Computed values for point defects in crystals that contain iron: distance to the site's neighbours and maximum atomic spin moment

Calculations with PBE in the unnamed code gave the distance to the site's neighbours and maximum atomic spin moment of 9 point defects in crystals that contain iron. The table below shows the results.

| crystal | crystal structure | defect | mean distance to neighbours (Å) | max. spin moment of an atom (μB) |
|---|---|---|---|---|
| Fe2Co3Ni3 | Pmmm | 8.33% Mn | 2.5387 | 2.9 |
| FeCo3B2 | Fmm2 | Ru-doped, cell of 36 atoms | 2.5126 | 2.1 |
| Al2Fe3Mo3C2 | P-4m2 | 16.7% Cr | 1.8740 | 1.7 |
| SrFe2P4O14 | P-1 | Mn-doped, cell of 42 atoms | 2.0616 | 3.8 |
| ScFeGe | P-62m | Mo-doped, cell of 27 atoms | 2.6375 | 2.1 |
| Fe4Co3Ni | Im-3m | Mn-doped, cell of 32 atoms | 2.4598 | 2.8 |
| Fe5Co2 | Fmmm | 25% Zn | 2.5044 | 2.6 |
| Fe | I4/mmm | Co-doped, cell of 32 atoms | 2.4823 | 1.8 |
| Fe2CoPd | P4/mmm | 25% Cu | 2.5861 | 2.8 |

These crystals show no clear trend in the maximum atomic spin moment with the distance to the site's neighbours. Of the crystals in the table, Mn-doped SrFe2P4O14 has the largest maximum atomic spin moment, at 3.8 μB. Al2Fe3Mo3C2 with 16.7% Cr has the smallest, at 1.7 μB.